**Summary of volume per atom and density for crystals of space group I4/mmm**

The table below lists the volume per atom and density of 9 crystals of space group I4/mmm, calculated at the PBE level with VASP.

```
crystal	volume per atom (Å³)	density (g/cm³)
Sr3N	30.32	3.79
CaCu3C2	16.78	4.20
Ru2Sb	16.70	10.74
B5P3	8.95	3.41
CaCo2As2	16.53	6.18
ZrTa3	19.49	13.50
NaIr2	21.76	10.36
Mg3B2	18.08	1.74
ScAl3	17.85	2.93
```

The largest volume per atom belongs to Sr3N (30.32 Å³) and the smallest to B5P3 (8.95 Å³). The density shows no clear dependence on the volume per atom in these results. Mean atomic mass in u, divided by volume per atom in Å³ and multiplied by 1.6605, gives the density in g/cm³. Although the volume per atom of CaCu3C2 (16.78 Å³) is close to that of Ru2Sb (16.70 Å³), their densities differ markedly: 4.20 g/cm³ against 10.74 g/cm³.